This table holds calculated density, formation energy and volume per atom for 8 crystals of three elements. The method was PBE, and the program was SIESTA.

| crystal | density (g/cm³) | formation energy (eV/atom) | volume per atom (Å³) |
|---|---|---|---|
| Lu3Te3N (P-62m) | 8.00 | -1.278 | 27.3 |
| GaAuO2 (P6_3/mmc) | 9.79 | -1.141 | 12.7 |
| MgAu4Sn (F-43m) | 12.47 | -0.143 | 20.7 |
| Co3IrSi4 (R3) | 8.54 | -0.580 | 11.7 |
| TaNbSe8 (P422) | 6.31 | -0.512 | 23.8 |
| CaCuH3 (cubic perovskite) | 3.74 | -0.361 | 9.5 |
| HgZnTe2 (R3m) | 6.44 | -0.291 | 33.6 |
| Zr5Al2C3 (R-3m) | 5.45 | -0.784 | 16.6 |

The volume per atom gives no useful guide to the density for these crystals. Density depends on mass and volume per atom only. It equals the mean atomic mass over the volume per atom. In u and Å³, a factor of 1.6605 gives g/cm³. The density spans from 3.74 g/cm³ for CaCuH3 to 12.47 g/cm³ for MgAu4Sn.